## Computed mean nearest-neighbour distance, minimum direct gap and formation energy across crystals that contain germanium

For 10 crystals that contain germanium I computed the mean nearest-neighbour distance, minimum direct gap and formation energy with PBEsol in SIESTA 5.4.2, and the results are collected in the table below.

| crystal | structure | mean nearest-neighbour distance (Å) | minimum direct gap (eV) | formation energy (eV/atom) |
|---|---|---|---|---|
| TiGeO4 | Cmmm | 1.92 | 1.093 | -2.41 |
| SiGeSn2O8 | I-4 | 1.80 | 1.159 | -1.83 |
| ZnGeO2 | Cmc2_1 | 1.93 | 2.044 | -1.27 |
| Si5Ge3 | Pm | 2.38 | 0.651 | 0.01 |
| ZrHf2GeO8 | C2/m | 2.05 | 1.814 | -3.07 |
| Hf5GeN8 | Pm | 2.00 | 1.280 | -1.55 |
| MgGeO2 | Cmc2_1 | 1.97 | 2.274 | -1.82 |
| In2CdGeP4 | I-42m | 2.43 | 0.698 | -0.13 |
| Hf2SiGeO8 | I-4 | 1.80 | 4.446 | -2.99 |
| Si4Ge5Sn | I-4m2 | 2.45 | 0.253 | 0.05 |

On the whole, a larger mean nearest-neighbour distance goes along with a higher formation energy in this set. One pair that goes against the trend is ZrHf2GeO8 and SiGeSn2O8. The mean nearest-neighbour distance is 2.05 Å for ZrHf2GeO8 and 1.80 Å for SiGeSn2O8, while the formation energy is -3.07 eV/atom and -1.83 eV/atom, so the formation energy of ZrHf2GeO8 is lower despite its larger mean nearest-neighbour distance.